**Longitudinal speed of sound, formation energy, transverse speed of sound and volume per atom, calculated for crystals of space group I4mm**

The table lists the longitudinal speed of sound, formation energy, transverse speed of sound and volume per atom of 14 crystals of space group I4mm, calculated with PET-OMat-S in UPET 0.3.1.

| crystal | longitudinal speed of sound (km/s) | formation energy (eV/atom) | transverse speed of sound (km/s) | volume per atom (Å³) |
|---|---|---|---|---|
| Cs2SnICl5 | 2.0 | −1.60 | 1.1 | 37.39 |
| Sr4H4Br3Cl | 3.7 | −1.52 | 2.2 | 21.85 |
| Zr2NbCN2 | 7.8 | −1.28 | 4.5 | 12.04 |
| Al4CoNiPt2 | 4.9 | −0.79 | 2.3 | 13.42 |
| NdIrGe3 | 4.0 | −0.65 | 2.0 | 20.05 |
| LaAl3Ni | 5.4 | −0.56 | 3.0 | 19.33 |
| ZrTiAl6 | 7.3 | −0.43 | 4.5 | 16.62 |
| SrAg2BiP | 3.1 | −0.34 | 1.5 | 24.76 |
| CaZn3Ga | 4.0 | −0.29 | 1.9 | 19.48 |
| AlCuRu | 5.4 | −0.18 | 2.5 | 13.22 |
| TaNb3Ge4Bi2Sb2 | 4.6 | −0.17 | 2.6 | 20.13 |
| FeCoPt | 4.2 | −0.08 | 1.7 | 12.98 |
| NiIrRu | 5.6 | 0.05 | 3.2 | 13.14 |
| NiRhRu | 6.1 | 0.07 | 3.4 | 12.95 |

Where the longitudinal speed of sound is higher, the transverse speed of sound is mostly higher too. For FeCoPt and Sr4H4Br3Cl the order is different: FeCoPt has the higher longitudinal speed of sound (4.2 km/s versus 3.7 km/s), while its transverse speed of sound (1.7 km/s) is lower than that of Sr4H4Br3Cl (2.2 km/s).